**Computed Fermi velocity and density of states near the Fermi level across crystals that contain tellurium**

For 7 crystals that contain tellurium, the Fermi velocity and density of states near the Fermi level were calculated in Quantum ESPRESSO at the PBEsol level and are listed below. Relaxation of the crystal structures had been carried out with PBE beforehand. Unlike the other columns, the mean atomic mass is taken from the formula rather than calculated.

| crystal | structure | mean Fermi velocity (×10⁵ m/s) | mean atomic mass (u) | DOS within 0.2 eV of the Fermi level (states/eV per atom) |
|---|---|---|---|---|
| Hg2TeSe | R-3m | 6.33 | 152 | 0.602 |
| Hg2TeS | P4/mmm | 6.47 | 140 | 0.505 |
| CdTe | rock salt | 5.50 | 120 | 0.452 |
| CrCdTe2 | R3m | 3.32 | 105 | 0.529 |
| CrNiTe2 | R3m | 3.47 | 91 | 0.810 |
| MnCrTe2 | R3m | 3.52 | 91 | 0.494 |
| TiTe | NiAs type | 2.03 | 88 | 0.749 |

- As a general tendency, a higher Fermi velocity goes with a higher mean atomic mass in this table.
- Compare MnCrTe2 with CrCdTe2. The Fermi velocity of MnCrTe2 is higher (3.52 ×10⁵ m/s against 3.32 ×10⁵ m/s), yet its mean atomic mass (91 u) is lower than that of CrCdTe2 (105 u).
- For the 3 entries that contain chromium, the mean Fermi velocity comes to 3.44 ×10⁵ m/s. For the rest it is 5.08 ×10⁵ m/s.
- At the top of the Fermi velocity range sits Hg2TeS with 6.47 ×10⁵ m/s. At the bottom is TiTe with 2.03 ×10⁵ m/s.